Calculated band gap and mean nearest-neighbour distance of films that contain zinc

The following table gives calculated band gap and mean nearest-neighbour distance for 14 films that contain zinc. The calculations used PBE as implemented in Quantum ESPRESSO.

\begin{tabular}{lrrrr}
\hline
crystal & crystal structure & film & band gap (eV) & mean nearest-neighbour distance (Å) \\
\hline
MnZnTe2(10-10) & P-3m1 & 7.1 Å & 0.000 & 2.776 \\
ZnAl2(0001) & – & 7 Å, Al at the surface & 0.000 & 2.633 \\
BaHfZn2(110) & P4/mmm & 9.9 Å & 0.000 & 2.937 \\
ZnRh2Bi(10-10) & – & 7 Å, Zn at the surface & 0.000 & 2.613 \\
Hf4ZnSi(100) & I422 & 13.2 Å & 0.000 & 2.725 \\
SrZnPdSi2(100) & I-4m2 & 6.4 Å & 0.000 & 2.585 \\
Mg2Zn2BrF7(100) & – & 13 Å, Br at the surface & 0.000 & 2.072 \\
Sr2MgZnP2F2(100) & – & 8 Å, Mg at the surface & 0.782 & 2.411 \\
Ba3ZnP2S(110) & P4/mmm & 6.6 Å & 0.805 & 2.704 \\
MgZnCdO3(11-20) & P3m1 & 6.3 Å & 0.975 & 1.988 \\
ZnSnN2(11-20) & R3m & 3.4 Å & 0.994 & 1.943 \\
Zn4CdS5(100) & I-4m2 & 5.9 Å & 2.001 & 2.332 \\
ZnCd2SeS2(11-20) & P3m1 & 4.1 Å & 2.143 & 2.404 \\
MgZnO2(100) & Pmn2\_1 & 8.3 Å & 2.149 & 1.942 \\
\hline
\end{tabular}

The mean nearest-neighbour distance ranges from 1.942 Å for MgZnO2(100) to 2.937 Å for BaHfZn2(110). Crystals with a larger mean nearest-neighbour distance generally have a smaller band gap. Take Ba3ZnP2S(110) and Mg2Zn2BrF7(100). The mean nearest-neighbour distance of Ba3ZnP2S(110) is larger, 2.704 Å against 2.072 Å, but its band gap, 0.805 eV, is larger than that of Mg2Zn2BrF7(100), 0.000 eV. ZnCd2SeS2(11-20) is a further exception when compared with MgZnCdO3(11-20). Its mean nearest-neighbour distance is larger, 2.404 Å versus 1.988 Å, but its band gap is larger, 2.143 eV versus 0.975 eV. ZnSnN2(11-20) and MgZnO2(100) have nearly the same mean nearest-neighbour distance (1.943 Å and 1.942 Å) but clearly different values of the band gap, at 0.994 eV and 2.149 eV.